**Table of density, net spin moment per atom and lattice parameter a for crystals with the rock-salt structure**

For 9 crystals with the rock-salt structure, the density, net spin moment per atom and lattice parameter a were calculated with PBEsol, using VASP. The table collects the results.

```
crystal  density (g/cm³)  net moment per atom (μB)  a (Å)
CeP                  6.1                       0.2   5.71
MnN                  6.9                       1.3   4.04
NdSb                 7.0                       0.0   4.47
CeTe                 7.3                       0.4   6.23
DyP                  7.4                       2.5   5.58
HoP                  7.6                       1.9   5.55
ErSb                 8.3                       1.3   6.13
TmAs                 8.7                       0.8   5.71
DyBi                10.0                       0.0   4.44
```

Knowing the lattice parameter a of a crystal here says little about its net spin moment per atom. The largest lattice parameter a belongs to CeTe (6.23 Å), the smallest lattice parameter a to MnN (4.04 Å).